### Results for crystals of four elements: formation energy, density and shear modulus

Listed are 16 crystals of four elements with their formation energy, density and shear modulus, as calculated in UPET with PET-OMat-S. The mean atomic mass was derived from the formula alone.

| crystal | structure | formation energy (eV/atom) | density (g/cm³) | shear modulus (GPa) | mean atomic mass (u) |
|---|---|---|---|---|---|
| NbW2CN2 | Cm | −0.378 | 12.223 | 133 | 83.4 |
| TaWSi2Ge2 | Amm2 | −0.175 | 10.413 | 131 | 94.4 |
| Y3Sc4InN8 | Pmmm | −1.551 | 5.379 | 117 | 42.1 |
| Ti2TaNbCo12 | I4/mmm | −0.232 | 9.519 | 105 | 67.3 |
| Fe5Co6NiPt2 | P4mm | −0.056 | 10.694 | 70 | 77.3 |
| Ni2IrSi2Ge | Pm | −0.376 | 9.302 | 70 | 73.1 |
| TaNb4W2Mo3 | Amm2 | −0.055 | 11.780 | 69 | 120.8 |
| Ti3WSi2Ge2 | Pm | −0.327 | 7.069 | 57 | 66.1 |
| Al6Co2CuPt3 | Pmm2 | −0.705 | 9.492 | 56 | 77.4 |
| HfAlSiC | R3m | −0.272 | 7.034 | 49 | 61.4 |
| MgVPCl | P4/mmm | −0.512 | 3.299 | 41 | 35.4 |
| Ni2Pd4SiGe2 | Pm | −0.483 | 9.287 | 41 | 79.6 |
| Al2GaIn2P5 | C2 | −0.425 | 3.690 | 41 | 50.8 |
| LiTi4CuS8 | F-43m | −1.264 | 3.363 | 29 | 37.0 |
| K2FeAgH6 | P4/mmm | 0.011 | 3.341 | 26 | 24.8 |
| GaIn2Sb2As | Imm2 | −0.142 | 5.356 | 23 | 103.0 |

A tendency showed between shear modulus and density: the two mostly rose together. Y3Sc4InN8 and Al6Co2CuPt3 did not fit the tendency. Y3Sc4InN8 had the higher shear modulus, 117 GPa against 56 GPa, and still the lower density, 5.379 g/cm³ against 9.492 g/cm³. The highest shear modulus was found for NbW2CN2, at 133 GPa. The lowest shear modulus was that of GaIn2Sb2As, at 23 GPa.

Calculations of this kind do not show whether all of these crystals can be made, and some of them exist only on paper.